For 15 crystals that contain oxygen, the table reports band gaps as obtained from calculations with PW91. These calculations were carried out in GPAW 26.7.0. Before these calculations, all structures had been relaxed with PBEsol. Mean atomic masses are fixed by the composition. They do not depend on the calculations.

| crystal | structure | mean atomic mass (u) | band gap (eV) |
|---|---|---|---|
| NbSO | Cmmm | 47 | 0.0 |
| GeSn3O8 | Immm | 46 | 1.0 |
| SiO2 | Imma | 20 | 5.4 |
| TiTa3O8 | P2/m | 60 | 0.0 |
| HfVO4 | Pmc2_1 | 49 | 0.0 |
| ScAsO4 | I4_1/amd | 31 | 3.6 |
| NbAlSe2O2 | Cmmm | 52 | 0.0 |
| MgZn3O4 | P3m1 | 36 | 1.2 |
| K3SbO4 | P2/c | 38 | 2.1 |
| GeO2 | P4_12_12 | 35 | 3.5 |
| ZrSiO | P4/nmm | 45 | 0.0 |
| CaCO3 | Pnma | 20 | 4.2 |
| BaSrZr2O6 | Pmm2 | 50 | 3.3 |
| NbFeO4 | Cmmm | 35 | 0.0 |
| Sr2HfPbO6 | Amm2 | 66 | 1.0 |

The data show a tendency for the band gap and the mean atomic mass to move in opposite directions. A crystal with a larger band gap mostly has a lower mean atomic mass. BaSrZr2O6 runs against this tendency when compared with NbFeO4. Its band gap is larger, with 3.3 eV as opposed to 0.0 eV. Its mean atomic mass, however, is higher, with 50 u as opposed to 35 u. The 3 crystals that contain niobium have a mean band gap of 0.0 eV. The remaining crystals average 2.1 eV.